**Calculated electron affinity, surface energy relative to the bulk and H2 and minimum direct gap for films with (11-20) faces that contain germanium**

Using SIESTA 5.4.2 with PBEsol, the electron affinity, surface energy relative to the bulk and H2 and minimum direct gap of 9 films with (11-20) faces that contain germanium were calculated, and they are listed in the following table.

| crystal | crystal structure | film | electron affinity (eV) | surface energy against bulk and H2 (J/m²) | minimum direct gap (eV) |
|---|---|---|---|---|---|
| Si3Ge(11-20) | R3m | 5.8 Å, H-capped | 3.301 | 0.13 | 1.4 |
| SiGeSn2(11-20) | P3m1 | 8.6 Å, H-capped | 3.514 | 0.06 | 1.1 |
| Si3Ge2Sn(11-20) | P3m1 | 4.0 Å, H-capped | 2.922 | 0.11 | 2.0 |
| Ge3Sn(11-20) | R3m | 8.3 Å, H-capped | 3.538 | 0.23 | 1.0 |
| Ge(11-20) | P6_3/mmc | 4.1 Å, H-capped | 2.491 | 0.22 | 3.2 |
| Si2Ge3Sn(11-20) | P3m1 | 6.1 Å, H-capped | 3.100 | 0.17 | 1.6 |
| Ge2Sn(11-20) | P-3m1 | 8.4 Å, H-capped | 3.630 | 0.27 | 0.9 |
| SiGe2Sn(11-20) | R3m | 4.1 Å, H-capped | 2.929 | 0.17 | 2.1 |
| SiGe3(11-20) | P3m1 | 4.0 Å, H-capped | 2.647 | 0.18 | 3.1 |

As a tendency, the minimum direct gap decreases as the electron affinity increases, so crystals with a larger electron affinity mostly show a smaller minimum direct gap. Compared with Si3Ge2Sn(11-20), SiGe2Sn(11-20) has a larger electron affinity (2.929 eV against 2.922 eV) but a larger minimum direct gap (2.1 eV against 2.0 eV), which runs against the trend. On average, the electron affinity is 3.272 eV for the 6 crystals that contain tin and 2.813 eV for the rest.